## A look at electron affinity and minimum direct gap in sheets that contain bromine

Here 8 sheets that contain bromine are set side by side by their electron affinity and minimum direct gap. Every value was computed with rVV10 using the unnamed plane-wave code.

| crystal | form | electron affinity (eV) | minimum direct gap (eV) |
|---|---|---|---|
| NbBr2O | 2 layers | 5.0 | 0.96 |
| MoTe4Br | single layer | 4.3 | 1.02 |
| Ge2BrN | 2 layers | 4.6 | 1.18 |
| GeSnI2Br2 | 2 layers | 4.4 | 1.86 |
| InBiI2Br4 | single layer | 4.7 | 2.22 |
| GePbI2Br2 | single layer | 4.4 | 2.32 |
| PbBr2 | 2 layers | 4.5 | 2.56 |
| BiBrO | single layer | 5.1 | 2.67 |

The electron affinity spans a range from 4.3 eV for MoTe4Br up to 5.1 eV for BiBrO. The minimum direct gap and the electron affinity show no clear connection in this table. Averaged over the 3 crystals that contain germanium, the electron affinity comes to 4.5 eV. The remaining crystals average 4.7 eV.